# Results for crystals that contain titanium: net spin moments per atom

The table lists net spin moments per atom for 11 crystals that contain titanium, calculated with PBE in VASP. Unlike the other quantities, the mean atomic mass requires no calculation of the crystal. It is fixed by the formula.

| crystal | structure | mean atomic mass (u) | net moment per atom (μB) |
|---|---|---|---|
| Hf3Ti2Ta3 | Pmmm | 147 | 0.166 |
| Hf2TiCr2Ge3 | Cmcm | 91 | 0.302 |
| Ti4CoSb2 | I4/mcm | 71 | 0.000 |
| TiAl2Co2W | C222_1 | 67 | 0.037 |
| Ti6Ni16Ge7 | Fm-3m | 60 | 0.000 |
| TiCo4Ge | P-6m2 | 59 | 0.169 |
| Ti2Nb2Ni2C | I-4m2 | 59 | 0.000 |
| TiMn2As | I4_1/amd | 58 | 0.000 |
| TiMnAsP | P3m1 | 52 | 0.741 |
| Ti2O3 | P-31c | 29 | 0.063 |
| LiTi | CsCl type | 27 | 0.349 |

A close match in net spin moment per atom between Hf3Ti2Ta3 and TiCo4Ge (0.166 μB, 0.169 μB) is accompanied by a clear difference in mean atomic mass (147 u, 59 u). Sorting the entries by net spin moment per atom does not produce any recognizable order in mean atomic mass.